Calculated values of elastic constant C44, elastic constant C33 and minimum optical phonon frequency are given for 10 crystals of space group I4mm that contain platinum. All calculations were carried out in UPET at the PET-OMat-S level.

```json
[
  {"crystal": "FeNi3Pt", "C44 (GPa)": 108.92, "C33 (GPa)": 244.9, "min. optical phonon at Γ (cm⁻¹)": 93.07},
  {"crystal": "Fe2Co2Pt3", "C44 (GPa)": 96.70, "C33 (GPa)": 258.4, "min. optical phonon at Γ (cm⁻¹)": 57.00},
  {"crystal": "CoNiPtSi6", "C44 (GPa)": 42.37, "C33 (GPa)": 201.3, "min. optical phonon at Γ (cm⁻¹)": 89.19},
  {"crystal": "LaNiPtSi2", "C44 (GPa)": 67.28, "C33 (GPa)": 170.2, "min. optical phonon at Γ (cm⁻¹)": 100.62},
  {"crystal": "NaPtGe3", "C44 (GPa)": 15.64, "C33 (GPa)": 108.6, "min. optical phonon at Γ (cm⁻¹)": 71.89},
  {"crystal": "CoNiPt", "C44 (GPa)": 124.39, "C33 (GPa)": 249.9, "min. optical phonon at Γ (cm⁻¹)": 130.63},
  {"crystal": "CoPtRuSi6", "C44 (GPa)": 46.77, "C33 (GPa)": 199.3, "min. optical phonon at Γ (cm⁻¹)": 86.98},
  {"crystal": "YCdPt", "C44 (GPa)": 24.70, "C33 (GPa)": 119.2, "min. optical phonon at Γ (cm⁻¹)": 80.56},
  {"crystal": "AlCuPt", "C44 (GPa)": 84.83, "C33 (GPa)": 215.7, "min. optical phonon at Γ (cm⁻¹)": 138.79},
  {"crystal": "FeNiPt", "C44 (GPa)": 102.65, "C33 (GPa)": 236.0, "min. optical phonon at Γ (cm⁻¹)": 151.58}
]
```

Crystals with a higher elastic constant C44 tend to have a higher elastic constant C33 as well. Against this tendency, the elastic constant C33 of FeNi3Pt (244.9 GPa) is lower than that of Fe2Co2Pt3 (258.4 GPa), even though the elastic constant C44 of FeNi3Pt (108.92 GPa) is higher than that of Fe2Co2Pt3 (96.70 GPa). The highest elastic constant C33 in the table is found for Fe2Co2Pt3 (258.4 GPa), the lowest for NaPtGe3 (108.6 GPa).